# Crystals that contain niobium: bulk modulus, Poisson's ratio and Fermi velocity

For 7 crystals that contain niobium we tabulate the bulk modulus, Poisson's ratio and Fermi velocity. These are computed results, obtained with PBEsol using the unnamed code.

```
crystal,structure,bulk modulus (GPa),Poisson's ratio,mean Fermi velocity (×10⁵ m/s)
HfNbC,R3m,183.03,0.373,3.9
Nb2C,CdI2 type,233.67,0.387,3.0
NbAlCuRh,P4mm,189.47,0.290,4.0
NbO2,fluorite,285.77,0.393,1.9
NbVN2,P3m1,245.17,0.422,2.8
TiNbGe2,Amm2,148.72,0.366,5.6
NbSiC2,R3m,200.78,0.328,3.4
```

There is a tendency, rather than a strict rule, for a higher Fermi velocity to accompany a lower bulk modulus. Compare NbAlCuRh with HfNbC. The Fermi velocity is 4.0 ×10⁵ m/s for NbAlCuRh and 3.9 ×10⁵ m/s for HfNbC, so NbAlCuRh has the higher Fermi velocity, but its bulk modulus is higher: 189.47 GPa against 183.03 GPa. The highest bulk modulus in the table belongs to NbO2, at 285.77 GPa, and the lowest to TiNbGe2, at 148.72 GPa.